The table below covers 11 tellurium-doped crystals. Its columns give the distance to the site's neighbours and change in volume per atom. None of these values was measured. They come from r2SCAN+D3(BJ) calculations in VASP.

```
crystal,crystal structure,defect,mean distance to neighbours (Å),change in volume (%)
Ta2Se,P4/nmm,"Te-doped, cell of 24 atoms",2.887,2.212
HgS,P3_221,"Te-doped, cell of 24 atoms",2.642,3.174
TiNbSe,P4/nmm,"Te-doped, cell of 24 atoms",2.804,2.244
SbI3,R-3,"Te-doped, cell of 32 atoms",2.960,-0.823
PtSe2,CdI2 type,"Te-doped, cell of 27 atoms",2.753,3.563
InSe,P6_3/mmc,"Te-doped, cell of 32 atoms",3.007,0.816
Bi4Se3,R-3m,"Te-doped, cell of 28 atoms",3.052,1.283
GeS2,P4_2/nmc,"Te-doped, cell of 24 atoms",2.543,3.570
Hf2Sn2Se5S3,Pm,"Te-doped, cell of 24 atoms",2.885,2.041
TaS2,R3m,"Te-doped, cell of 24 atoms",2.780,2.626
VS2,CdI2 type,"Te-doped, cell of 27 atoms",2.697,3.005
```

Crystals with a larger distance to the site's neighbours tend to have a smaller change in volume per atom. Te-doped Bi4Se3 and Te-doped SbI3 break the pattern. Te-doped Bi4Se3 has the larger distance to the site's neighbours, at 3.052 Å against 2.960 Å. Its change in volume per atom, 1.283 %, is larger than the -0.823 % of Te-doped SbI3. The change in volume per atom spans a range from -0.823 % for Te-doped SbI3 to 3.570 % for Te-doped GeS2. The mean change in volume per atom is 2.883 % for the 5 crystals that contain sulfur. It is 1.549 % for all the others.